Films with (100) faces: calculated ionisation energy, surface energy and band gap

The table lists the ionisation energy, surface energy and band gap of 15 films with (100) faces. All values were calculated with PBE in GPAW 26.7.0.

| crystal | crystal structure | film | ionisation energy (eV) | surface energy (J/m²) | band gap (eV) |
|---|---|---|---|---|---|
| MgZnF4(100) | Cmmm | 13.4 Å | 8.979 | 0.45 | 4.3 |
| GeSnO4(100) | P-42_1m | 9.3 Å | 7.955 | 0.89 | 1.5 |
| ZrTiO4(100) | Pmn2_1 | 5.9 Å | 7.504 | 0.30 | 4.0 |
| GeTe(100) | Pnma | 12.0 Å | 4.283 | 0.09 | 0.7 |
| AlB2N3(100) | Imm2 | 8.2 Å | 5.647 | 1.64 | 2.4 |
| GaTlTeSe(100) | P4/mbm | 12.7 Å | 5.438 | 0.12 | 0.7 |
| CdSiO3(100) | C2/m | 13.5 Å | 6.979 | 0.08 | 2.1 |
| CsNa2BO3(100) | Pmmn | 5.9 Å | 2.745 | 0.37 | 1.6 |
| Ga3SbAs2(100) | I-4m2 | 4.2 Å | 4.902 | 0.40 | 1.0 |
| TiO2(100) | rutile | 9.3 Å | 7.678 | 0.60 | 2.4 |
| Cd5Te2Se3(100) | Imm2 | 6.8 Å | 5.495 | 0.26 | 1.4 |
| InCuSe2(100) | Pmn2_1 | 8.3 Å | 4.924 | 0.26 | 0.4 |
| Cd3TeSeS(100) | Imm2 | 6.6 Å | 5.380 | 0.28 | 1.2 |
| MgCd4Te5(100) | Imm2 | 4.7 Å | 5.524 | 0.19 | 2.1 |
| Hg5Te3Se2(100) | Imm2 | 6.9 Å | 5.124 | 0.14 | 0.7 |

Of the crystals listed, MgZnF4(100) has the largest band gap, at 4.3 eV. The smallest band gap belongs to InCuSe2(100), at 0.4 eV. In most cases, a higher ionisation energy goes with a larger band gap. One exception concerns GaTlTeSe(100) and CsNa2BO3(100). Of the two, GaTlTeSe(100) has the higher ionisation energy, at 5.438 eV compared with 2.745 eV. Its band gap of 0.7 eV is nevertheless smaller than the 1.6 eV found for CsNa2BO3(100). The mean band gap is 0.9 eV over the 5 crystals that contain selenium. Over all other crystals it is 2.2 eV.